Given below are band gaps of 16 crystals of space group I-42m, as calculated with LDA using VASP. The geometries used here come from an earlier relaxation with PBEsol. Mean atomic masses are taken from the formulas, not from the calculations.

| crystal | mean atomic mass (u) | band gap (eV) |
|---|---|---|
| NaLaTi2O6 | 35 | 2.0 |
| LaYAl2O6 | 38 | 3.6 |
| LaYSc2O6 | 41 | 3.2 |
| TaSbO4F2 | 51 | 1.9 |
| MnCu2SnS4 | 54 | 0.0 |
| NaLaHf2O6 | 61 | 3.9 |
| ZrHf3O8 | 63 | 4.3 |
| Hf3TiS8 | 70 | 0.6 |
| ZrHf3S8 | 74 | 0.9 |
| Cu2GeSe4 | 74 | 0.0 |
| Hf3SnS8 | 76 | 0.9 |
| FeCu2SnSe4 | 77 | 0.0 |
| Cu2ZnSnSe4 | 78 | 0.0 |
| BaSrPb2S6 | 83 | 0.0 |
| ZrHf3Se8 | 105 | 0.5 |
| CdCu2SnTe4 | 109 | 0.0 |

Where the mean atomic mass is higher, the band gap is usually smaller. The trend is not followed by Hf3SnS8 and MnCu2SnS4. The mean atomic mass of Hf3SnS8 is higher (76 u, against 54 u for MnCu2SnS4), while the band gap of Hf3SnS8, at 0.9 eV, is larger than the 0.0 eV of MnCu2SnS4. Averaged over the 6 crystals that contain oxygen, the band gap is 3.1 eV. Over the remaining crystals it is 0.3 eV. Down one group of the periodic table, with all else fixed, the band gap decreases steadily: ZrHf3O8 4.3 eV, ZrHf3S8 0.9 eV, ZrHf3Se8 0.5 eV.